## Table of minimum direct gaps, crystals of three elements

The table lists minimum direct gaps for 7 crystals of three elements, calculated with PBE+SOC in GPAW 26.7.0. The crystal structures used here had been relaxed with rev-vdW-DF2. The mean atomic mass column comes from the chemical formula, not from the calculations.

\begin{tabular}{lrrr}
\hline
crystal & structure & minimum direct gap (eV) & mean atomic mass (u) \\
\hline
MoTeSe & P-3m1 & 1.15 & 100.8 \\
Ga2PCl & P-6m2 & 0.96 & 51.5 \\
Ga2AsBr & R3m & 1.13 & 73.6 \\
Sc2Ge2Te5 & P-3m1 & 0.49 & 97.0 \\
WMoTe4 & P-6m2 & 0.64 & 131.7 \\
WMo3Te8 & P-6m2 & 0.70 & 124.4 \\
GaInSe2 & P-6m2 & 0.44 & 85.6 \\
\hline
\end{tabular}

Within these crystals, minimum direct gap says little about mean atomic mass. Of all entries, MoTeSe shows the largest minimum direct gap (1.15 eV) and GaInSe2 the smallest (0.44 eV).